Listed below are the work function and mean nearest-neighbour distance of 15 films with (10-11) faces. All values were obtained from calculations with r2SCAN in the unnamed plane-wave code.

| crystal | crystal structure | film | work function (eV) | mean nearest-neighbour distance (Å) |
|---|---|---|---|---|
| VB2(10-11) | P6/mmm | 11.7 Å | 4.65 | 1.88 |
| Mo2O3(10-11) | – | 10 Å, O at the surface | 3.96 | 1.99 |
| HfB2(10-11) | P6/mmm | 14.9 Å | 4.29 | 2.02 |
| ZrB2(10-11) | P6/mmm | 12.9 Å | 4.10 | 2.03 |
| Ti2O(10-11) | – | 11 Å, Ti at the surface | 3.47 | 2.09 |
| Ta2N(10-11) | P-31m | 10.0 Å | 3.62 | 2.09 |
| Hf5N4(10-11) | R-3m | 11.0 Å | 3.87 | 2.18 |
| AlGa8Ni6(10-11) | R-3 | 11.1 Å | 4.65 | 2.38 |
| Cu3Ge(10-11) | P6_3/mmc | 12.2 Å | 4.51 | 2.49 |
| Ir3W(10-11) | P6_3/mmc | 6.4 Å | 4.90 | 2.61 |
| Pt3Ru2(10-11) | R-3m | 9.4 Å | 5.08 | 2.63 |
| Ta18Al19Ga2(10-11) | – | 13 Å, Ga at the surface | 3.98 | 2.63 |
| Ta6Al7(10-11) | R-3m | 13.1 Å | 4.00 | 2.64 |
| BaSi2(10-11) | P6/mmm | 11.6 Å | 3.00 | 2.70 |
| GeSb2Te4(10-11) | R-3m | 11.3 Å | 4.92 | 2.85 |

No clear relation between the work function and the mean nearest-neighbour distance is seen in this table. In this set, the mean nearest-neighbour distance is largest for GeSb2Te4(10-11) and smallest for VB2(10-11), with values of 2.85 Å and 1.88 Å.